This table covers 19 crystals of space group R3m. The columns give mean nearest-neighbour distance, density and band gap, calculated with r2SCAN in the unnamed code.

\begin{tabular}{lrrr}
\hline
crystal & mean nearest-neighbour distance (Å) & density (g/cm³) & band gap (eV) \\
\hline
AlBSb2 & 2.394 & 4.9 & 0.0 \\
Ga2In2Sb3P & 2.618 & 5.3 & 0.0 \\
Ga7Sb6N & 2.503 & 5.5 & 0.0 \\
HfTiN2 & 2.025 & 7.9 & 0.0 \\
NiIrRu2Si8 & 2.390 & 6.5 & 0.0 \\
ZnTlAsSe & 2.519 & 6.5 & 0.0 \\
AlInBiAs & 2.580 & 5.8 & 0.0 \\
Cd2BiCl & 2.820 & 5.6 & 0.0 \\
Ga2SbAs & 2.508 & 5.4 & 0.0 \\
CdHgTeS & 2.623 & 6.4 & 0.0 \\
Ti3Co7Mo3 & 2.443 & 8.6 & 0.0 \\
Si3Ge2Sn2C3 & 2.094 & 5.0 & 0.0 \\
Li4CuAuSb2 & 2.738 & 6.6 & 0.2 \\
CaInAsSe & 2.706 & 4.0 & 0.7 \\
AlBAs2 & 2.184 & 4.3 & 0.8 \\
Cu3TeS3Cl & 2.314 & 4.7 & 1.0 \\
Al3InSb4 & 2.689 & 4.6 & 1.2 \\
MgZn3O4 & 1.969 & 5.0 & 1.6 \\
MgZn3SiSnO8 & 1.873 & 5.6 & 2.3 \\
\hline
\end{tabular}

Here the mean nearest-neighbour distance says little about the band gap. No clear trend is seen.